### Zinc-doped crystals: maximum atomic spin moment, maximum gap near the Fermi level and substitution energy

The table below lists the maximum atomic spin moment, maximum gap near the Fermi level and substitution energy of 13 zinc-doped crystals, all calculated with r2SCAN in the unnamed plane-wave code.

```
crystal    crystal structure                                                              defect  max. spin moment of an atom (μB)  max. gap near the Fermi level (eV)  substitution energy (eV)
GaInSe2                    –                                   Zn-doped, sheet, cell of 32 atoms                             0.080                                 1.6                     0.832
ScInCu2O4              P-3m1  Zn-doped, −1% biaxial strain in the (0001) plane, cell of 32 atoms                             0.119                                 1.5                     1.102
InCuO2                  R-3m                                          Zn-doped, cell of 28 atoms                             0.138                                 0.8                     1.113
ScGaCu2O4              P-3m1                                          Zn-doped, cell of 32 atoms                             0.119                                 1.7                     1.530
ScAl2GaN4                 Pm                                          Zn-doped, cell of 32 atoms                             0.180                                 3.3                     2.723
YGaO3                   Pnma                                          Zn-doped, cell of 40 atoms                             0.183                                 4.3                     3.093
Li7TaO6                   R3                                          Zn-doped, cell of 28 atoms                             0.109                                 3.1                     3.994
LiCl               rock salt                                          Zn-doped, cell of 54 atoms                             0.408                                 4.0                     4.109
SiN2                    Pa-3                                          Zn-doped, cell of 48 atoms                             0.212                                 4.6                     5.584
ScAlIn2O6                 R3                                          Zn-doped, cell of 40 atoms                             0.124                                 3.1                     6.105
MgAl2O4               spinel                                          Zn-doped, cell of 56 atoms                             0.155                                 5.3                     6.400
Sr2NbAlO6              Fm-3m                                          Zn-doped, cell of 40 atoms                             0.177                                 3.2                     6.523
SiO2                P4_12_12                                          Zn-doped, cell of 24 atoms                             0.441                                 4.8                     9.654
```

The largest maximum gap near the Fermi level in the table belongs to Zn-doped MgAl2O4 (5.3 eV), the smallest to Zn-doped InCuO2 (0.8 eV). There is a general tendency in the table for the maximum gap near the Fermi level to be larger when the substitution energy is higher. The trend does not hold for Zn-doped ScAlIn2O6 and Zn-doped YGaO3. With 6.105 eV, Zn-doped ScAlIn2O6 has the higher substitution energy (against 3.093 eV for Zn-doped YGaO3), but its maximum gap near the Fermi level is smaller: 3.1 eV against 4.3 eV. The 3 crystals that contain copper have a mean maximum gap near the Fermi level of 1.3 eV, compared with 3.7 eV for the rest. All defects are taken to be neutral. Their energies are given for atoms exchanged with the pure elements.